## Table of elastic constant C11, minimum direct gap, elastic constant C13 and shear modulus for crystals of two elements

The values below are elastic constant C11, minimum direct gap, elastic constant C13 and shear modulus of 14 crystals of two elements, computed with optB88-vdW as implemented in VASP 6.6.1.

```
crystal  structure  C11 (GPa)  minimum direct gap (eV)  C13 (GPa)  shear modulus (GPa)
BN           P-6m2        891                    4.465          0                96.62
CS2         rutile          7                    2.731          6                 1.77
Se2C        rutile          7                    2.058          6                 1.95
CdI2          R-3m         42                    1.997          9                 9.01
CO2         rutile         11                    6.939         10                 4.52
CdBr2         R-3m         49                    2.687         11                 9.84
GaN          P-6m2        390                    1.567         20                42.52
GeTe           R3m         85                    0.835         21                23.13
SiGe      wurtzite        158                    0.419         22                55.83
AlN          P-6m2        415                    2.005         28                50.48
SiC       wurtzite        497                    4.081         44               188.24
BN        wurtzite        931                    8.349         58               385.11
SnO2        rutile        222                    0.721        137                85.20
GeO2        rutile        270                    1.077        159               120.08
```

The elastic constant C13 generally follows the shear modulus: a higher shear modulus mostly comes with a higher elastic constant C13. Against this tendency, BN (P-6m2) combines a higher shear modulus than CdBr2 (96.62 GPa against 9.84 GPa) with an elastic constant C13 that is lower (0 GPa against 11 GPa). Of all entries, GeO2 has the highest elastic constant C13, 159 GPa, and BN (P-6m2) the lowest, 0 GPa.